Lattice parameter a, formation energy and density of states near the Fermi level of crystals of space group P-62m: calculated values

The following table holds the lattice parameter a, formation energy and density of states near the Fermi level of 9 crystals of space group P-62m. The values come from calculations in the unnamed plane-wave code with HSE06. The mean atomic mass requires no calculation. It is fixed by the formula.

| crystal | mean atomic mass (u) | a (Å) | formation energy (eV/atom) | DOS within 0.2 eV of the Fermi level (states/eV per atom) |
|---|---|---|---|---|
| Zr3Al3PdRh2 | 74 | 7.2567 | -1.0111 | 0.4 |
| Al2Pd | 53 | 7.2146 | -0.7007 | 0.3 |
| W6Si2Ge | 137 | 6.9867 | 0.1293 | 0.4 |
| Mo6Si2Ge | 78 | 6.9271 | -0.1416 | 0.4 |
| Ti6Si2Ge | 46 | 6.8648 | -0.7175 | 0.4 |
| Ti3Nb3SiGe2 | 66 | 6.8040 | -0.7182 | 0.4 |
| Ti3Ta3SiGe2 | 96 | 6.7848 | -0.6321 | 0.4 |
| TiNbSi | 56 | 6.7632 | -0.7844 | 0.4 |
| Rh5Mo | 102 | 4.6905 | -0.2002 | 0.7 |

In most cases, a higher mean atomic mass goes with a higher formation energy. Zr3Al3PdRh2 and Al2Pd depart from this tendency. The mean atomic mass of Zr3Al3PdRh2 is higher (74 u against 53 u), but its formation energy is lower (-1.0111 eV/atom against -0.7007 eV/atom). A further exception concerns TiNbSi and Ti6Si2Ge: TiNbSi has the higher mean atomic mass (56 u against 46 u), yet its formation energy is lower (-0.7844 eV/atom against -0.7175 eV/atom).